# A table of mean nearest-neighbour distance and work function for films that contain ruthenium

Using the unnamed code with PBEsol, we calculated the mean nearest-neighbour distance and work function of 13 films that contain ruthenium. The results are tabulated here.

| crystal | crystal structure | film | mean nearest-neighbour distance (Å) | work function (eV) |
|---|---|---|---|---|
| TiNbIrRu(110) | – | 9 Å, Ir at the surface | 2.6141 | 4.40 |
| ScTaRu2(110) | Heusler | 8.9 Å | 2.6062 | 4.38 |
| Fe3Ru2(0001) | – | 10 Å, Ru at the surface | 2.3980 | 5.34 |
| ThRu2Ge2(100) | I4/mmm | 4.2 Å | 2.5080 | 4.41 |
| FeCoRu(010) | – | 8 Å, Ru at the surface | 2.4043 | 5.08 |
| Nb8Ru(101) | I4/mmm | 12.3 Å | 2.6677 | 3.73 |
| Al3Ru2(001) | I4/mmm | 14.3 Å | 2.5174 | 3.33 |
| AgRu(0001) | – | 9 Å, Ag at the surface | 2.6126 | 4.64 |
| MgAl5Ru3(10-10) | – | 15 Å, Mg at the surface | 2.5237 | 3.68 |
| Rh2Ru5(100) | C2/m | 4.4 Å | 2.4986 | 4.81 |
| RuB2(100) | – | 7 Å, Ru at the surface | 1.8806 | 4.98 |
| Al5Ni2PtRu2(110) | P4/mmm | 4.3 Å | 2.4844 | 4.85 |
| Al2RhRu(110) | P4/mmm | 8.4 Å | 2.5444 | 4.80 |

The data show a tendency for mean nearest-neighbour distance to be smaller where work function is larger. Compared with Al3Ru2(001), TiNbIrRu(110) has a larger work function (4.40 eV versus 3.33 eV) and yet a larger mean nearest-neighbour distance (2.6141 Å versus 2.5174 Å). Across the set, work function spans 3.33 eV (Al3Ru2(001)) to 5.34 eV (Fe3Ru2(0001)).